Table of density and lattice parameter c for crystals of the NiAs type

We calculate the density and lattice parameter c of 17 crystals of the NiAs type with rev-vdW-DF2, using CP2K, and collect the results below.

| crystal | density (g/cm³) | c (Å) |
|---|---|---|
| PtSn | 12.22 | 5.522 |
| PtPb | 14.18 | 5.559 |
| PtBi | 13.97 | 5.561 |
| PdPb | 11.16 | 5.605 |
| AuSn | 10.87 | 5.627 |
| InN | 7.92 | 5.723 |
| PdTe | 8.70 | 5.750 |
| WN | 16.33 | 5.787 |
| NbN | 8.09 | 5.872 |
| ZnS | 4.83 | 5.921 |
| ZnSe | 6.13 | 6.212 |
| HfP | 9.53 | 6.388 |
| GaSe | 5.72 | 6.785 |
| PbS | 7.11 | 7.458 |
| AlRh | 7.59 | 7.848 |
| AlRu | 7.56 | 7.927 |
| AlAg | 6.56 | 8.963 |

The density ranges from 4.83 g/cm³ for ZnS up to 16.33 g/cm³ for WN. A larger lattice parameter c usually goes with a lower density in this set. AlRh and ZnS go the other way. AlRh has the larger lattice parameter c, 7.848 Å against 5.921 Å, and still its density is higher, 7.59 g/cm³ against 4.83 g/cm³. WN also breaks the pattern. It has the larger lattice parameter c (5.787 Å against 5.605 Å for PdPb), yet its density is higher (16.33 g/cm³ against 11.16 g/cm³). The 3 crystals that contain platinum have a mean density of 13.46 g/cm³, the others 8.44 g/cm³.